This section looks at 10 crystals of space group Pnma. For each of them, the mean nearest-neighbour distance, bulk modulus, Young's modulus and density were calculated with MACE-MPA-0, using MACE 0.3.16.

| crystal | mean nearest-neighbour distance (Å) | bulk modulus (GPa) | Young's modulus (GPa) | density (g/cm³) |
|---|---|---|---|---|
| MgHfO3 | 2.07 | 171 | 237.5 | 7.249 |
| HfVC | 2.10 | 139 | 126.5 | 9.706 |
| HfMoC | 2.15 | 186 | 135.0 | 11.324 |
| HfWC | 2.17 | 221 | 201.0 | 14.915 |
| Nb3C2 | 2.25 | 249 | 249.3 | 8.023 |
| CoMoSi | 2.34 | 269 | 304.6 | 8.210 |
| LiMgP | 2.56 | 57 | 83.4 | 2.141 |
| BaH2 | 2.66 | 36 | 43.7 | 4.207 |
| Ca3GeS | 2.81 | 40 | 49.9 | 2.634 |
| SrInSn | 3.18 | 33 | 36.7 | 5.682 |

When the crystals are compared, those with a higher bulk modulus usually also show a higher Young's modulus, though there may be exceptions. An exception is HfMoC: its bulk modulus is higher than that of MgHfO3 (186 GPa against 171 GPa), yet its Young's modulus is lower (135.0 GPa against 237.5 GPa). Looking at the bulk modulus, the two ends of the range are CoMoSi with 269 GPa and SrInSn with 33 GPa.